Listed below are formation energy, effective hole mass and mean nearest-neighbour distance of 9 crystals that contain tungsten. All values were calculated with PBE+D3(BJ) using VASP 6.6.1.

| crystal | structure | formation energy (eV/atom) | hole mass (mₑ) | mean nearest-neighbour distance (Å) |
|---|---|---|---|---|
| W3MoTeS7 | Cm | -0.84 | 0.8 | 2.426 |
| W3MoTe3Se4S | Pm | -0.43 | 1.1 | 2.550 |
| WS2 | R3m | -0.95 | 0.6 | 2.407 |
| WMoSe4 | Pmma | -0.62 | 0.9 | 2.531 |
| W2Te3Se | P-6m2 | -0.17 | 0.6 | 2.679 |
| W3MoO8 | P-6m2 | -1.90 | 0.5 | 2.047 |
| W2Se3S | P-3m1 | -0.64 | 0.9 | 2.495 |
| W3TeS5 | Cm | -0.79 | 0.8 | 2.438 |
| WSeS | Imm2 | -0.75 | 0.7 | 2.447 |

The order by mean nearest-neighbour distance and the order by formation energy are identical, without exception. W2Te3Se has the largest mean nearest-neighbour distance in the table, 2.679 Å. The smallest belongs to W3MoO8, with 2.047 Å.